The table below lists the elastic constant C13 and longitudinal speed of sound of 10 crystals that contain tellurium, calculated with LDA in the unnamed code. Mean atomic masses were taken from the formulas, not from the calculations.

```
crystal            mean atomic mass (u)  C13 (GPa)  longitudinal speed of sound (km/s)
TeSO6 (R-3)                       31.96      109.8                                 7.8
Hg3TeS2 (I4/mmm)                 132.25       52.0                                 3.3
Zn2TeSe (P-4m2)                   84.33       50.4                                 4.2
Cd6TeSe3S2 (P3m1)                 91.92       42.4                                 3.7
Hg6TeSe3S2 (P3m1)                136.01       42.4                                 3.1
Zn6TeSe3S2 (P3m1)                 68.41       42.2                                 4.6
SnTe (R3m)                       123.16       38.3                                 3.7
Mg6TeSe3S2 (P3m1)                 47.87       38.1                                 4.7
Zn2Cd2Te3Se (R3m)                102.17       34.7                                 3.6
GeTe (R3m)                       100.11       28.1                                 3.8
```

There is a clear tendency in the table. Crystals whose mean atomic mass is higher usually have a longitudinal speed of sound that is lower. An exception is SnTe: its mean atomic mass is higher than that of Zn2Cd2Te3Se (123.16 u against 102.17 u), yet its longitudinal speed of sound is higher (3.7 km/s against 3.6 km/s).